**Hydrogen interstitials and their gap between filled and empty levels and maximum atomic spin moment**

Calculations with r2SCAN in VASP 6.6.1 provided the gap between filled and empty levels and maximum atomic spin moment for the 8 hydrogen interstitials in the following table. Before these calculations, all structures had been relaxed with PBE.

```
crystal    crystal structure                            defect  gap between filled and empty levels (eV)  max. spin moment of an atom (μB)
NaLiC2                    C2  H interstitial, cell of 25 atoms                                      1.96                             0.335
Zr2HfTiO8                 Pm  H interstitial, cell of 25 atoms                                      1.77                             0.307
YTaO4                   P2/c  H interstitial, cell of 25 atoms                                      0.62                             0.483
WO3                ReO3 type  H interstitial, cell of 33 atoms                                      0.32                             0.383
YSc2Al2N5               C2/m  H interstitial, cell of 31 atoms                                      0.20                             0.131
Si6GeC5                 P31m  H interstitial, cell of 37 atoms                                      0.13                             0.153
TiSi3O8                 C2/m  H interstitial, cell of 37 atoms                                      0.00                             0.380
CaCuF4                I4/mcm  H interstitial, cell of 25 atoms                                      0.00                             0.700
```

Sorting the entries by maximum atomic spin moment gives no recognizable pattern in the gap between filled and empty levels. Of all entries, the H interstitial in CaCuF4 has the largest maximum atomic spin moment (0.700 μB) and the H interstitial in YSc2Al2N5 the smallest (0.131 μB).